### Energy above the bulk and mean nearest-neighbour distance calculated for single layers

For 10 single layers, we calculated the energy above the bulk and mean nearest-neighbour distance with MACE-MPA-0+D3(BJ), using MACE. The results are collected in the table below.

```
crystal	energy above the bulk (J/m²)	mean nearest-neighbour distance (Å)
PbO	0.438	2.2669
W4MoS10	0.539	2.4084
PtSnS4	0.485	2.4351
Mo4Se7S	0.499	2.4939
Bi4BrCl3O4	0.378	2.5890
ZrSeS	0.439	2.6132
In6TeSe2S3	0.274	2.6200
Bi2Sb2Te5S	0.422	2.9283
Bi2I3Br3	0.160	2.9649
Bi4Te4SeS	0.429	3.0327
```

In general, the mean nearest-neighbour distance is smaller where the energy above the bulk is higher, with some exceptions. Mo4Se7S runs against this trend. Its energy above the bulk is higher than that of PbO (0.499 J/m² against 0.438 J/m²), yet its mean nearest-neighbour distance is larger (2.4939 Å against 2.2669 Å). Taking only the 7 crystals that contain sulfur, the mean energy above the bulk comes to 0.441 J/m². Over all other entries it is 0.325 J/m². The energy above the bulk ranges from 0.160 J/m² for Bi2I3Br3 to 0.539 J/m² for W4MoS10.